## Crystals of space group P4/mmm that contain silicon, calculated elastic constant C33 and formation energy

The table below lists the elastic constant C33 and formation energy of 8 crystals of space group P4/mmm that contain silicon, as calculated with SevenNet-0 in SevenNet.

\begin{tabular}{lrr}
\hline
crystal & C33 (GPa) & formation energy (eV/atom) \\
\hline
SrCa6Si & 30.16 & -0.04 \\
CdCo2Si & 245.27 & -0.23 \\
VRuSi4 & 232.16 & -0.31 \\
CoWSi4 & 366.92 & -0.35 \\
NiRuSi4 & 202.13 & -0.42 \\
CoRuSi4 & 256.79 & -0.43 \\
CoRuSi2 & 349.05 & -0.49 \\
NbMoSi4 & 382.30 & -0.50 \\
\hline
\end{tabular}

A higher elastic constant C33 tends to go with a lower formation energy in this table. An exception is found in CdCo2Si and NiRuSi4: CdCo2Si has the higher elastic constant C33 of the two (245.27 GPa against 202.13 GPa), yet its formation energy is higher than that of NiRuSi4 (−0.23 eV/atom against −0.42 eV/atom). NbMoSi4 is found to have the highest elastic constant C33 in the table (382.30 GPa), while SrCa6Si has the lowest (30.16 GPa).